Values of maximum zone-centre phonon frequency without LO shift, bulk modulus, Poisson's ratio and density were calculated for 6 crystals that contain selenium using optB88-vdW in CP2K 2026.2 and are tabulated here.

```
crystal,"max. phonon at Γ, no LO shift (cm⁻¹)",bulk modulus (GPa),Poisson's ratio,density (g/cm³)
WMoSe4 (P-6m2),334,47,0.239,7.7
Hf3SeS5 (R3),322,41,0.227,6.4
HfPtSe2S2 (Pm),321,40,0.266,7.5
MoTeSe (P6_3mc),305,43,0.244,6.9
Cd4TeSeS2 (P4mm),255,44,0.320,5.9
InSe (P6_3/mmc),215,26,0.285,5.2
```

Ranked by density, the crystals largely follow the same ranking in maximum zone-centre phonon frequency without LO shift, but the match is not exact. HfPtSe2S2 is an exception to this: its density is higher than that of Hf3SeS5 (7.5 g/cm³ against 6.4 g/cm³), yet its maximum zone-centre phonon frequency without LO shift is lower (321 cm⁻¹ against 322 cm⁻¹). Of the crystals in the table, WMoSe4 has the highest density, at 7.7 g/cm³, and InSe has the lowest density, at 5.2 g/cm³.